For 9 crystals that contain silicon, the table gives the density of states near the Fermi level and mean nearest-neighbour distance. These are calculated values, obtained with PBEsol in VASP 6.6.1. The mean atomic mass is not a result of the calculations. It follows directly from the formula.

```
crystal            mean atomic mass (u)  DOS within 0.2 eV of the Fermi level (states/eV per atom)  mean nearest-neighbour distance (Å)
Si3Ge2SnC2 (Pmm2)                  46.5                                                       0.23                                2.070
Si3Ge3SnC (Pmm2)                   54.1                                                       0.18                                2.175
PtIrSi (Pm)                       138.5                                                       0.59                                2.386
Si5Pb3 (Pmm2)                      95.3                                                       0.27                                2.485
Pd2SiSn (Pmn2_1)                   89.9                                                       0.24                                2.527
TiTaWSi6 (P2)                      64.6                                                       0.35                                2.528
NbMoSi (Fmmm)                      72.3                                                       0.83                                2.557
TaNbSi (Fmmm)                     100.6                                                       0.62                                2.593
YZnSi (P-62m)                      60.8                                                       0.63                                2.697
```

The density of states near the Fermi level is highest for NbMoSi, with 0.83 states/eV per atom, and lowest for Si3Ge3SnC, with 0.18 states/eV per atom. As a rule, the density of states near the Fermi level is higher where the mean nearest-neighbour distance is larger, with some exceptions. One exception is Pd2SiSn, with a mean nearest-neighbour distance of 2.527 Å and a density of states near the Fermi level of 0.24 states/eV per atom, compared with PtIrSi, with a mean nearest-neighbour distance of 2.386 Å and a density of states near the Fermi level of 0.59 states/eV per atom. Its mean nearest-neighbour distance is larger, but its density of states near the Fermi level is lower.